Surface energy and mean nearest-neighbour distance computed for films with (100) faces that contain phosphorus

For this table I ran SevenNet with SevenNet-l3i5 on 11 films with (100) faces that contain phosphorus and took their surface energy and mean nearest-neighbour distance from the output.

```json
[
  {"crystal": "Na5SrCaP3(100)", "crystal structure": "I-4m2", "film": "5.0 Å", "surface energy (J/m²)": 0.295, "mean nearest-neighbour distance (Å)": 2.8476},
  {"crystal": "In3AsP2(100)", "crystal structure": "I-4m2", "film": "8.5 Å", "surface energy (J/m²)": 0.524, "mean nearest-neighbour distance (Å)": 2.5817},
  {"crystal": "CaAg2P2(100)", "crystal structure": "I4/mmm", "film": "4.2 Å", "surface energy (J/m²)": 0.598, "mean nearest-neighbour distance (Å)": 2.5032},
  {"crystal": "LiCu2P2(100)", "crystal structure": "I4/mmm", "film": "5.8 Å", "surface energy (J/m²)": 0.621, "mean nearest-neighbour distance (Å)": 2.3146},
  {"crystal": "AlGa2In3P6(100)", "crystal structure": "C2", "film": "18.0 Å", "surface energy (J/m²)": 0.624, "mean nearest-neighbour distance (Å)": 2.4283},
  {"crystal": "AlGa2As2P(100)", "crystal structure": "Imm2", "film": "8.0 Å", "surface energy (J/m²)": 0.666, "mean nearest-neighbour distance (Å)": 2.3865},
  {"crystal": "Al2Ga3As2P3(100)", "crystal structure": "Imm2", "film": "7.8 Å", "surface energy (J/m²)": 0.713, "mean nearest-neighbour distance (Å)": 2.3720},
  {"crystal": "CaCo2P2(100)", "crystal structure": "I4/mmm", "film": "5.7 Å", "surface energy (J/m²)": 1.232, "mean nearest-neighbour distance (Å)": 2.3045},
  {"crystal": "Co2ReWP2(100)", "crystal structure": "Pmn2_1", "film": "3.8 Å", "surface energy (J/m²)": 1.830, "mean nearest-neighbour distance (Å)": 2.3168},
  {"crystal": "CoP(100)", "crystal structure": "Pnma", "film": "5.0 Å", "surface energy (J/m²)": 1.916, "mean nearest-neighbour distance (Å)": 2.2134},
  {"crystal": "MnCo2WP2(100)", "crystal structure": "Pmn2_1", "film": "7.1 Å", "surface energy (J/m²)": 2.080, "mean nearest-neighbour distance (Å)": 2.2727}
]
```

As far as I can see, mean nearest-neighbour distance tends to drop as surface energy rises in this set. AlGa2As2P(100) and LiCu2P2(100) don't fit the trend. Although AlGa2As2P(100) has the higher surface energy (0.666 J/m² versus 0.621 J/m²), its mean nearest-neighbour distance is larger: 2.3865 Å against 2.3146 Å.